The table lists the work function, mean nearest-neighbour distance and maximum atomic spin moment of 6 films with (110) faces that contain nickel, calculated with PBE in GPAW 26.7.0.

| crystal | crystal structure | film | work function (eV) | mean nearest-neighbour distance (Å) | max. spin moment of an atom (μB) |
|---|---|---|---|---|---|
| Al2CoNi(110) | P4/mmm | 4.1 Å | 4.8 | 2.479 | 0.000 |
| VNiSi(110) | half-Heusler | 3.9 Å | 4.4 | 2.275 | 0.930 |
| FeNi(110) | – | 9 Å, Fe at the surface | 4.6 | 2.489 | 2.946 |
| Fe2NiRu(110) | – | 8 Å, Ni at the surface | 4.6 | 2.484 | 3.069 |
| MnInNi2(110) | Heusler | 6.4 Å | 4.5 | 2.540 | 3.698 |
| MnNiSb(110) | half-Heusler | 10.4 Å | 4.5 | 2.504 | 3.738 |

The maximum atomic spin moment ranges from 0.000 μB for Al2CoNi(110) to 3.738 μB for MnNiSb(110). In most pairs, the crystal with the larger maximum atomic spin moment also has the larger mean nearest-neighbour distance. The tendency fails for VNiSi(110) and Al2CoNi(110). Although VNiSi(110) has the larger maximum atomic spin moment, 0.930 μB against 0.000 μB, its mean nearest-neighbour distance of 2.275 Å is smaller than the 2.479 Å of Al2CoNi(110).